The following table gives Fermi velocity and density of states near the Fermi level for 7 crystals of two elements. These are calculated values, obtained with VASP at the PBE+rVV10L level. All structures were first relaxed at the PBEsol level. Mean atomic masses are taken from the formulae rather than from the calculations.

```
crystal	mean Fermi velocity (×10⁵ m/s)	mean atomic mass (u)	DOS within 0.2 eV of the Fermi level (states/eV per atom)
Cr3Ge (Cu3Au type)	2.3	57.2	1.40
NbRu (CsCl type)	3.2	97.0	1.51
V2H (C2/m)	3.5	34.3	0.71
VIr3 (I4/mmm)	4.2	156.9	0.74
TiSi (Cmmm)	4.5	38.0	0.57
ZrN (NiAs type)	5.7	52.6	0.34
ZrN (rock salt)	10.3	52.6	0.33
```

Of the crystals listed, ZrN (rock salt) has the highest Fermi velocity (10.3 ×10⁵ m/s) and Cr3Ge the lowest (2.3 ×10⁵ m/s). There is a general tendency for the density of states near the Fermi level to be lower where the Fermi velocity is higher. This does not hold for every pair. NbRu has the higher Fermi velocity (3.2 ×10⁵ m/s against 2.3 ×10⁵ m/s for Cr3Ge), yet its density of states near the Fermi level is higher: 1.51 states/eV per atom against 1.40 states/eV per atom.